The formation energy and mean nearest-neighbour distance of crystals of three elements

We report the calculated formation energy and mean nearest-neighbour distance of 10 crystals of three elements. All values come from r2SCAN runs in the unnamed code.

<table>
<tr><th>crystal</th><th>formation energy (eV/atom)</th><th>mean nearest-neighbour distance (Å)</th></tr>
<tr><td>TiAlAg2 (Cmcm)</td><td>−0.05</td><td>2.7969</td></tr>
<tr><td>Ta6AlNi (Pm-3)</td><td>−0.09</td><td>2.6171</td></tr>
<tr><td>TaNb2Sb3 (Cm)</td><td>−0.15</td><td>2.7918</td></tr>
<tr><td>Nb3Al2Mo3 (R32)</td><td>−0.26</td><td>2.6021</td></tr>
<tr><td>TiAu4Pt4 (Cm)</td><td>−0.32</td><td>2.7363</td></tr>
<tr><td>CaCu2Ge2 (I4/mmm)</td><td>−0.41</td><td>2.5800</td></tr>
<tr><td>Lu2Ga8Co (P4/mmm)</td><td>−0.47</td><td>2.6979</td></tr>
<tr><td>Ga3AsP2 (Cc)</td><td>−0.50</td><td>2.3733</td></tr>
<tr><td>Pt8Si7Ge (Pm)</td><td>−0.66</td><td>2.4203</td></tr>
<tr><td>V3IrO8 (C2/m)</td><td>−2.20</td><td>1.9075</td></tr>
</table>

With −0.05 eV/atom, TiAlAg2 shows the highest formation energy. V3IrO8 shows the lowest, with −2.20 eV/atom. A larger mean nearest-neighbour distance mostly goes with a higher formation energy. TiAu4Pt4 departs from this trend: its mean nearest-neighbour distance of 2.7363 Å exceeds the 2.6171 Å of Ta6AlNi, yet its formation energy of −0.32 eV/atom is lower than the −0.09 eV/atom of Ta6AlNi.